Density and volume per atom in a set of crystals of two elements

For 16 crystals of two elements, I calculated density and volume per atom with PET-OMAD-S in UPET 0.3.1, and the table collects them.

```
crystal,density (g/cm³),volume per atom (Å³)
Au2Sn (P6_3/mmc),14.5,19.6
TaAg (P4/nmm),13.9,17.2
PtBi2 (Pa-3),13.4,25.3
Pd2Si (P-62m),9.6,13.9
SiPb (CsCl type),8.5,23.0
WSi2 (fluorite),8.1,16.5
LaSn2 (Cmmm),7.6,27.5
InSb (C2/m),7.5,26.2
GeSn (P2/c),7.0,22.6
Ge7Sn5 (P3),5.5,27.5
Al2O3 (Ia-3),3.8,8.9
GeO2 (C222_1),3.5,16.3
ScSi2 (Cmcm),3.4,16.2
CaF2 (rutile),2.8,15.7
Si3C (P2_1/m),2.6,15.1
Na2Li (Cmcm),0.9,30.9
```

For Na2Li the density is 0.9 g/cm³, the lowest in the set, whereas Au2Sn reaches 14.5 g/cm³, the highest. In this table, volume per atom and density don't appear to be related in any clear way. Taking the mean atomic mass in u and the volume per atom in Å³, their ratio times 1.6605 is the density in g/cm³.